In this exercise we work with 7 films with (0001) faces, whose density of states near the Fermi level and work function were computed at the WC level in Quantum ESPRESSO. Before these calculations, all structures were relaxed with a different method, PBE.

```
crystal	crystal structure	film	DOS within 0.2 eV of the Fermi level (states/eV per atom)	work function (eV)
TiTa(0001)	–	9 Å, Ta at the surface	1.79	5.0
Ti(0001)	–	9 Å, Ti at the surface	1.73	4.5
Ag(0001)	hcp	9.7 Å	0.31	4.6
Hf(0001)	hcp	22.7 Å	1.02	4.4
TiAg(0001)	–	9 Å, Ag at the surface	1.08	3.9
Sc3Cd(0001)	P6_3/mmc	10.4 Å	1.84	3.7
In(0001)	R-3m	9.8 Å	0.52	4.0
```

The work function ranges from 3.7 eV for Sc3Cd(0001) up to 5.0 eV for TiTa(0001). Within this table, work function and density of states near the Fermi level show no clear relation.